Values of surface energy, density of states near the Fermi level and work function obtained for films with (100) faces

This section records the surface energy, density of states near the Fermi level and work function calculated for 10 films with (100) faces. All values came from PBE calculations carried out in SIESTA.

| crystal | crystal structure | film | surface energy (J/m²) | DOS within 0.2 eV of the Fermi level (states/eV per atom) | work function (eV) |
|---|---|---|---|---|---|
| W3Mo2(100) | C2/m | 6.5 Å | 3.7 | 1.02 | 4.0 |
| LaSi(100) | Cmcm | 11.5 Å | 1.3 | 0.86 | 2.7 |
| BaNiCuAs2(100) | I-4m2 | 6.3 Å | 0.9 | 0.84 | 3.3 |
| Ta3B2(100) | P4/mbm | 6.2 Å | 3.5 | 0.80 | 3.6 |
| TaRuN(100) | P4/nmm | 6.0 Å | 2.7 | 0.76 | 3.9 |
| TiSi2(100) | Fddd | 6.0 Å | 2.2 | 0.71 | 3.8 |
| ZrTe(100) | Pnma | 7.4 Å | 1.0 | 0.62 | 4.3 |
| InPd2Sb(100) | Pmma | 5.3 Å | 0.6 | 0.44 | 4.3 |
| CoNiSi4(100) | P4/nmm | 7.6 Å | 1.5 | 0.42 | 4.8 |
| NiSi(100) | Pnma | 10.4 Å | 2.2 | 0.39 | 4.7 |

No crystal in the table exceeded W3Mo2(100) in density of states near the Fermi level (1.02 states/eV per atom), and none fell below NiSi(100) (0.39 states/eV per atom). On the whole, where the density of states near the Fermi level was higher, the work function was smaller. This tendency did not hold for W3Mo2(100) and Ta3B2(100). Although W3Mo2(100) had the higher density of states near the Fermi level (1.02 states/eV per atom against 0.80 states/eV per atom), its work function of 4.0 eV was larger than the 3.6 eV of Ta3B2(100).